Density and mean nearest-neighbour distance of crystals of space group Imm2 that contain phosphorus, calculated values

For 9 crystals of space group Imm2 that contain phosphorus, the density and mean nearest-neighbour distance were computed with PET-OMat-S+D3(BJ) in UPET. The table shows them. Unlike the other columns, the mean atomic mass follows directly from the formula.

\begin{tabular}{lrrr}
\hline
crystal & density (g/cm³) & mean atomic mass (u) & mean nearest-neighbour distance (Å) \\
\hline
Ga3SbAsP & 5.072 & 73 & 2.4632 \\
Ga3As2P & 4.913 & 65 & 2.3931 \\
Ga3In2AsP4 & 4.644 & 64 & 2.4341 \\
Al2InSbP2 & 4.010 & 59 & 2.4421 \\
Al6GaAs6P & 3.769 & 51 & 2.4365 \\
Al2GaAs2P & 3.848 & 51 & 2.3915 \\
Al4GaP5 & 2.728 & 33 & 2.3593 \\
Al5B2P7 & 2.542 & 27 & 2.1705 \\
GaB3P2N2 & 2.856 & 24 & 1.7033 \\
\hline
\end{tabular}

Crystals with a higher density mostly have a higher mean atomic mass as well, though not without exceptions. Not every pair follows the tendency. GaB3P2N2 has a higher density than Al4GaP5 (2.856 g/cm³ against 2.728 g/cm³), yet its mean atomic mass of 24 u is lower than the 33 u of Al4GaP5. Al4GaP5 is less dense than GaB3P2N2 because its volume per atom is larger, 20.2 Å³ against 14.0 Å³. This holds although its atoms are heavier, as density is mean atomic mass over volume per atom. Ga3SbAsP has the highest density in the table (5.072 g/cm³). The lowest density belongs to Al5B2P7 (2.542 g/cm³). Of the crystals, 5 contain arsenic. Their mean density is 4.449 g/cm³, that of the others 3.034 g/cm³.